Listed here are Poisson's ratio, volume per atom and elastic constant C13 for 6 crystals of space group P3m1. The values were obtained from calculations with r2SCAN in VASP.

```
crystal,Poisson's ratio,volume per atom (Å³),C13 (GPa)
Al2InSb3,0.267,31.3,27.39
SiSn,0.229,27.1,23.87
AlGaSbAs,0.246,25.8,26.79
Ga2InSbP2,0.253,24.8,31.21
Ga5InAs6,0.243,23.7,32.50
AlInP2,0.276,23.0,39.57
```

Al2InSb3 shows the largest volume per atom of the table and AlInP2 the smallest. Crystals with a larger volume per atom mostly have a lower elastic constant C13. One exception is given by Al2InSb3 and SiSn, with values of volume per atom of 31.3 Å³ and 27.1 Å³ and values of elastic constant C13 of 27.39 GPa and 23.87 GPa. Here the crystal with the larger volume per atom, Al2InSb3, has the higher elastic constant C13.